For 16 crystals that contain iron I have put together the maximum atomic spin moment and density of states near the Fermi level below. None of these numbers are measured. They come from PBEsol calculations run in FLEUR. For the crystal structures, a relaxation with another method, LDA, was done first.

| crystal | max. spin moment of an atom (μB) | DOS within 0.2 eV of the Fermi level (states/eV per atom) |
|---|---|---|
| FeHO2 (Cmcm) | 0.92 | 0.6 |
| Fe4P (Pm-3m) | 3.08 | 1.3 |
| Ba2GaFeO4F2 (I4/mmm) | 3.46 | 0.4 |
| VFeO4 (Cmmm) | 1.35 | 0.7 |
| FeCoIrSi (F-43m) | 2.67 | 1.1 |
| Fe3Pd4Pt (I4/mmm) | 3.13 | 0.7 |
| Fe2CoNi2Pd3 (Pmmm) | 2.97 | 0.6 |
| TiFeIrRe (P4mm) | 1.48 | 0.7 |
| Fe2Ni2Pd3Ir (Pmmm) | 3.04 | 0.9 |
| Fe4As (Pm-3m) | 3.09 | 1.1 |
| TiFeRhRe (P4mm) | 1.55 | 0.8 |
| Fe2CoNi (Pmmm) | 2.00 | 1.5 |
| MnFe (CsCl type) | 1.60 | 1.1 |
| Fe4N (Pm-3m) | 2.82 | 1.0 |
| Fe2NiPdPt2 (Cm) | 2.96 | 0.9 |
| FeCoNi4Pt2 (Pmmm) | 2.91 | 1.2 |

Fe2CoNi has the highest density of states near the Fermi level in the table, at 1.5 states/eV per atom. The lowest density of states near the Fermi level belongs to Ba2GaFeO4F2, at 0.4 states/eV per atom. I could not find any clear connection between the maximum atomic spin moment and the density of states near the Fermi level in these crystals. If you separate out the 3 crystals that contain oxygen, their mean density of states near the Fermi level is 0.6 states/eV per atom, compared with 1.0 states/eV per atom for the rest.